Density, volume per atom and minimum direct gap across crystals that contain silver

We calculated the density, volume per atom and minimum direct gap for 9 crystals that contain silver, using LDA in CP2K, and collected the results in the table that follows. The mean atomic mass column is different from the others, since it comes straight from the formula rather than from any calculation.

\begin{tabular}{lrrrrr}
\hline
crystal & structure & density (g/cm³) & volume per atom (Å³) & mean atomic mass (u) & minimum direct gap (eV) \\
\hline
Cs2LaAgCl6 & Fm-3m & 4.0 & 30.36 & 73 & 3.627 \\
Cs2YAgCl6 & Fm-3m & 4.0 & 28.05 & 68 & 3.818 \\
InAgAsCl & P3m1 & 5.2 & 26.51 & 83 & 0.191 \\
GaAgTeS & I2\_12\_12\_1 & 5.7 & 24.45 & 84 & 0.451 \\
AlAgSe2 & I-42d & 5.2 & 23.48 & 73 & 1.050 \\
AgGaS2 & R3m & 5.5 & 18.18 & 60 & 0.608 \\
Ag3SiP7 & P2\_1/m & 4.8 & 17.85 & 52 & 0.287 \\
YTi2AgO6 & I-42m & 6.0 & 10.73 & 39 & 1.297 \\
AgPN2 & I-42d & 6.5 & 10.66 & 42 & 2.804 \\
\hline
\end{tabular}

Looking across the table, a larger volume per atom tends to come with a lower density. An exception is GaAgTeS: its volume per atom is larger than that of Ag3SiP7 (24.45 Å³ against 17.85 Å³), yet its density is higher (5.7 g/cm³ against 4.8 g/cm³). The mean atomic mass explains it: 84 u for GaAgTeS against 52 u for Ag3SiP7. That outweighs the larger volume per atom of GaAgTeS, so GaAgTeS ends up denser.